Table of band gap, density and mean nearest-neighbour distance for crystals that contain magnesium

For this exercise we computed the band gap, density and mean nearest-neighbour distance of 17 crystals that contain magnesium with WC, using SIESTA, and collected the results in the following table. Only the mean atomic mass stands apart here, as it is obtained from the formula and not from the calculations. Band gaps calculated with WC are usually smaller than measured ones.

| crystal | structure | band gap (eV) | density (g/cm³) | mean atomic mass (u) | mean nearest-neighbour distance (Å) |
|---|---|---|---|---|---|
| MgAg2 | cubic Laves | 0.00 | 6.98 | 80 | 2.8798 |
| Mg4In8Sb3As | Cm | 0.00 | 5.93 | 91 | 2.9191 |
| Mg2Mn2Te3Se | P3m1 | 0.00 | 5.40 | 78 | 2.8496 |
| MgZr | CsCl type | 0.00 | 4.51 | 58 | 3.0235 |
| MgAl3 | Cmmm | 0.00 | 2.47 | 26 | 2.9230 |
| MgNi2Sn | Heusler | 0.00 | 7.53 | 65 | 2.6514 |
| Mg3Zn3Cd2O8 | Cm | 0.62 | 4.96 | 39 | 2.0014 |
| MgCd2HgTe4 | Cm | 0.76 | 5.79 | 120 | 2.8100 |
| Mg3ZnCd2Te6 | Cm | 1.38 | 4.71 | 94 | 2.7404 |
| MgIn2S4 | spinel | 1.70 | 3.99 | 55 | 2.5276 |
| Mg3TeSe2 | P3m1 | 1.70 | 3.45 | 60 | 2.6163 |
| MgZnO2 | P-4m2 | 1.95 | 4.21 | 30 | 1.9811 |
| MgSe | zinc blende | 2.58 | 3.21 | 52 | 2.5893 |
| Mg5SeS4 | Cm | 2.85 | 2.29 | 33 | 2.4780 |
| MgCdC2O6 | R-3 | 3.73 | 4.12 | 26 | 1.4823 |
| MgSiO3 | R32 | 4.79 | 3.77 | 20 | 1.8494 |
| KMgF3 | cubic perovskite | 7.00 | 3.09 | 24 | 2.1734 |

There is a general tendency in the table for the density to increase as the mean atomic mass increases. You can see an exception in Mg5SeS4 and MgSiO3: Mg5SeS4 has the higher mean atomic mass of the two, 33 u compared with 20 u, and still its density (2.29 g/cm³) is lower than that of MgSiO3 (3.77 g/cm³).

It may seem surprising that Mg5SeS4 is less dense than MgSiO3 while having heavier atoms. The explanation is the volume per atom, which is 23.808 Å³ for Mg5SeS4 and only 8.840 Å³ for MgSiO3. Density is mass over volume per atom, and the extra room more than makes up for the heavier atoms. The density ranges from 2.29 g/cm³ for Mg5SeS4 up to 7.53 g/cm³ for MgNi2Sn.